**Effective electron mass, band gap and mean nearest-neighbour distance of crystals that contain calcium: calculated values**

For 16 crystals that contain calcium, I calculated the effective electron mass, band gap and mean nearest-neighbour distance with vdW-DF-cx in SIESTA 5.4.2. The results are in the table below. Unlike the other columns, the mean atomic mass is taken from the formula rather than from the calculations.

\begin{tabular}{lrrrrr}
\hline
crystal & structure & electron mass (mₑ) & mean atomic mass (u) & band gap (eV) & mean nearest-neighbour distance (Å) \\
\hline
CaH12Br2O6 & P321 & 0.402 & 14.7 & 4.37 & 1.19 \\
CaSiF6 & Fm-3m & 0.570 & 22.8 & 7.42 & 1.79 \\
CaO2 & I4/mmm & 1.512 & 24.0 & 2.69 & 1.82 \\
Ca2SiO4 & I4/mmm & 0.620 & 24.6 & 4.41 & 1.95 \\
Ca3ZnO4 & Pmm2 & 0.368 & 31.2 & 1.97 & 2.17 \\
CaAl2S4 & spinel & 0.493 & 31.8 & 2.46 & 2.50 \\
Ca2MgS3 & Cc & 0.341 & 33.4 & 3.59 & 2.56 \\
CaMgGe & half-Heusler & 0.343 & 45.7 & 0.91 & 2.93 \\
SrCaSn2O6 & P4/mmm & 0.166 & 46.1 & 0.88 & 2.21 \\
BaCaSn2O6 & P4mm & 0.164 & 51.1 & 0.55 & 2.18 \\
CaSn3O4 & Cm & 0.695 & 57.5 & 1.08 & 2.21 \\
Ba3CaPd2O6 & C2 & 0.762 & 63.4 & 0.43 & 2.21 \\
CaBr2 & Pnnm & 0.812 & 66.6 & 4.51 & 2.89 \\
Ca2MgTe3 & Cc & 0.284 & 81.2 & 2.99 & 2.90 \\
CaZnTe2 & R-3m & 0.239 & 90.2 & 0.52 & 2.98 \\
Ca2GaCuTe4 & I-42m & 0.174 & 90.5 & 0.74 & 2.73 \\
\hline
\end{tabular}

The mean nearest-neighbour distance and the mean atomic mass tend to rise together: crystals with a larger mean nearest-neighbour distance mostly show a higher mean atomic mass. This does not hold for CaAl2S4 and BaCaSn2O6. The mean nearest-neighbour distance of CaAl2S4 is larger, at 2.50 Å against 2.18 Å, but its mean atomic mass is lower, at 31.8 u against 51.1 u.

For CaMgGe and Ca2MgTe3, the mean nearest-neighbour distance hardly differs (2.93 Å against 2.90 Å), while the mean atomic mass differs clearly (45.7 u against 81.2 u). The largest mean nearest-neighbour distance belongs to CaZnTe2 (2.98 Å), and the smallest mean nearest-neighbour distance to CaH12Br2O6 (1.19 Å).

I should add that these calculations say nothing about whether every one of these crystals can be made. Some are known only on paper.